Net spin moment per atom and work function of films with (001) faces

Each row of the table belongs to one of 8 films with (001) faces and gives net spin moment per atom and work function, calculated with vdW-DF-cx in SIESTA 5.4.2. All structures come from an earlier relaxation with PBEsol, a different method.

```
crystal     crystal structure                    film  net moment per atom (μB)  work function (eV)
HfVO4(001)               P2_1                   5.0 Å                     0.167               2.840
AlCo3(001)                  –  8 Å, Al at the surface                     0.959               4.590
NiCu(001)                C2/m                  17.0 Å                     0.114               4.618
MnCo3(001)                  –  8 Å, Mn at the surface                     1.825               4.818
Co3Cu(001)                  –  8 Å, Cu at the surface                     1.201               4.904
Ni5Pd(001)               P2/m                   6.1 Å                     0.650               5.039
NiPd3(001)               C2/c                   6.6 Å                     0.433               5.231
Ni2Pt(001)               P2/m                   6.3 Å                     0.593               5.359
```

The net spin moment per atom is largest for MnCo3(001) (1.825 μB) and smallest for NiCu(001) (0.114 μB). Here, knowing the net spin moment per atom of a crystal says little about its work function.